Calculated minimum direct gap and minimum optical phonon frequency of crystals that contain tellurium

For 13 crystals that contain tellurium, the minimum direct gap and minimum optical phonon frequency were computed at the HSE06 level with the unnamed code. The results are collected in the table. No calculation is required for the mean atomic mass, which is determined by the formula.

\begin{tabular}{lrrrr}
\hline
crystal & structure & minimum direct gap (eV) & min. optical phonon at Γ (cm⁻¹) & mean atomic mass (u) \\
\hline
Al2TeSeS & Cc & 3.6 & 51.76 & 58.52 \\
Ga2TeSeS & Cc & 2.8 & 46.67 & 75.62 \\
NaAlTe2 & I-42d & 3.1 & 39.71 & 76.29 \\
Mg5ZnTe6 & P-31m & 0.5 & 49.67 & 79.38 \\
LiAl2AgTe4 & I-4 & 2.7 & 42.17 & 84.90 \\
Mg3CdTe4 & P-43m & 2.7 & 47.13 & 86.97 \\
Zn2GaCuTe4 & I-42m & 1.7 & 57.56 & 96.80 \\
Zn2AlAgTe4 & I-42m & 2.0 & 44.80 & 97.00 \\
Mg3HgTe4 & P-43m & 2.0 & 35.62 & 97.99 \\
Bi4TeSO4 & Cmmm & 1.8 & -59.65 & 105.96 \\
AgInTe2 & I-42d & 1.0 & 32.23 & 119.47 \\
CdTe & wurtzite & 1.5 & 30.31 & 120.00 \\
HgTe & P3\_221 & 1.5 & 16.49 & 164.09 \\
\hline
\end{tabular}

Crystals with a higher mean atomic mass tend to have a smaller minimum direct gap. This tendency is not followed by Mg3HgTe4 and Mg5ZnTe6. Although Mg3HgTe4 has the higher mean atomic mass (97.99 u against 79.38 u), its minimum direct gap is larger (2.0 eV against 0.5 eV). A mean minimum direct gap of 2.9 eV is found for the 4 crystals that contain aluminium, compared with 1.7 eV for the remainder.

The phonon frequencies are tabulated with imaginary values given a negative sign. Any such value is to be read as a sign that the structure cannot remain stable in this form.